The table lists the elastic constant C44, mean nearest-neighbour distance and bulk modulus of 11 crystals of three elements, all calculated with PET-OMat-S in UPET.

| crystal | structure | C44 (GPa) | mean nearest-neighbour distance (Å) | bulk modulus (GPa) |
|---|---|---|---|---|
| MoTe2O9 | P-3m1 | 190.82 | 1.90 | 173 |
| ScMoC2 | P6_3/mmc | 133.82 | 2.20 | 220 |
| Fe4Ni3Pt | P4/mmm | 119.94 | 2.53 | 169 |
| LaSc2N3 | P-3m1 | 104.02 | 2.36 | 155 |
| NbVSi2 | R-3m | 95.31 | 2.48 | 152 |
| AgRhIr2 | P3m1 | 53.64 | 2.71 | 211 |
| Mg5Co9As7 | P-6 | 47.45 | 2.41 | 125 |
| ThPtSn | half-Heusler | 35.13 | 2.95 | 111 |
| AlCu7Ag8 | P3m1 | 29.81 | 2.67 | 104 |
| ScTi2N | P6_3/mmc | 28.73 | 2.34 | 107 |
| LiAlS2 | P3m1 | 15.17 | 2.24 | 41 |

The elastic constant C44 ranges from 15.17 GPa for LiAlS2 to 190.82 GPa for MoTe2O9. The elastic constant C44 and the bulk modulus tend to rise together: a higher elastic constant C44 usually comes with a higher bulk modulus. The tendency does not hold for Fe4Ni3Pt and AgRhIr2. The elastic constant C44 of Fe4Ni3Pt is higher (119.94 GPa against 53.64 GPa), but its bulk modulus is lower (169 GPa against 211 GPa).